## Crystals that contain palladium: densities of states near the Fermi level

We calculate the densities of states near the Fermi level of 11 crystals that contain palladium. We use PBEsol and run the calculations in CP2K. The table below shows the results. All structures are first relaxed with r2SCAN. Only then do we compute the values. No calculation gives the mean atomic mass. We take it from the formula.

```
crystal     structure  DOS within 0.2 eV of the Fermi level (states/eV per atom)  mean atomic mass (u)
Au3Pd          I4/mmm                                                       0.34                 174.3
CaPdS2O          Cmcm                                                       0.47                  45.3
NiPdSiGe       Pmn2_1                                                       0.29                  66.5
PdPt5SiGe2       Amm2                                                       0.23                 139.5
BaPdS2O          Cmcm                                                       0.49                  64.8
PdAs2O6         P-31m                                                       0.43                  39.1
Zr2PdSb3        P-4m2                                                       0.53                 109.0
PdSe        rock salt                                                       0.59                  92.7
Pd4Se         P-42_1c                                                       0.47                 100.9
SrPdS2O          Cmcm                                                       0.47                  54.8
MnFeNi3Pd3       Pmmm                                                       0.65                  75.8
```

Compare the mean atomic mass with the density of states near the Fermi level. No clear trend links them in this set. MnFeNi3Pd3 has the highest density of states near the Fermi level in the table, at 0.65 states/eV per atom. PdPt5SiGe2 has the lowest, at 0.23 states/eV per atom.